The table lists minimum direct gap, volume per atom and density for 15 crystals of four elements, calculated at the PBE level with the unnamed plane-wave code. Unlike the other columns, the mean atomic mass follows directly from the formula.

| crystal | structure | mean atomic mass (u) | minimum direct gap (eV) | volume per atom (Å³) | density (g/cm³) |
|---|---|---|---|---|---|
| KLaHf2O6 | Imm2 | 63.1 | 4.0 | 13.993 | 7.488 |
| ZrHf2SnO8 | I-42m | 57.9 | 3.7 | 11.587 | 8.299 |
| Y2TaPO8 | Cm | 43.1 | 3.3 | 11.842 | 6.050 |
| LiZnPS4 | I-4 | 33.1 | 3.0 | 21.966 | 2.500 |
| ScAl3Ga2N6 | P3m1 | 29.1 | 2.9 | 11.652 | 4.149 |
| Ba2BiSbO6 | R-3 | 70.1 | 2.6 | 16.166 | 7.205 |
| ZrHfTi2O8 | C222 | 41.1 | 2.2 | 13.053 | 5.231 |
| Ti2Ge3SnO9 | P4/mmm | 38.4 | 2.1 | 12.252 | 5.207 |
| LaSc2BiO6 | R32 | 53.4 | 1.9 | 13.475 | 6.578 |
| ZrSiGe2O8 | Pmmm | 32.7 | 1.2 | 10.307 | 5.270 |
| La2BeSb2Te | P-6m2 | 109.7 | 0.9 | 39.104 | 4.657 |
| Zn5HgSe2S4 | Cm | 67.8 | 0.8 | 22.254 | 5.060 |
| Ti2AlNi2P | R3m | 45.2 | 0.4 | 14.721 | 5.096 |
| Cd3HgSeS3 | P3m1 | 89.1 | 0.3 | 27.139 | 5.453 |
| GaIn2BP4 | Pm | 54.3 | 0.2 | 20.980 | 4.294 |

The volume per atom ranges from 10.307 Å³ for ZrSiGe2O8 to 39.104 Å³ for La2BeSb2Te. In general, the volume per atom is larger where the mean atomic mass is higher. Compare ZrHf2SnO8 with LiZnPS4: the mean atomic mass is 57.9 u against 33.1 u, while the volume per atom is 11.587 Å³ against 21.966 Å³, so the volume per atom of ZrHf2SnO8 is smaller despite its higher mean atomic mass. LiZnPS4 and ZrSiGe2O8 nearly match in mean atomic mass, at 33.1 u and 32.7 u, while their volumes per atom of 21.966 Å³ and 10.307 Å³ are well apart. The mean volume per atom is 12.834 Å³ for the 8 crystals that contain oxygen and 22.545 Å³ for all others.